This table holds the elastic constant C33 and lattice parameter c of 6 crystals of space group P312, calculated with PBE in VASP.

```
crystal,C33 (GPa),c (Å)
Ta6CN2,488,4.946
TaPbAsO6,108,5.434
BaNaGaF6,64,5.453
NaCaLaCl6,31,6.181
NaCaLaBr6,27,6.584
NaCaLaI6,23,7.171
```

There is no exception anywhere. The sequence by lattice parameter c is the sequence by elastic constant C33 read backwards. I find a steady decrease in elastic constant C33 when one element moves down its group: NaCaLaCl6 31 GPa, NaCaLaBr6 27 GPa, NaCaLaI6 23 GPa.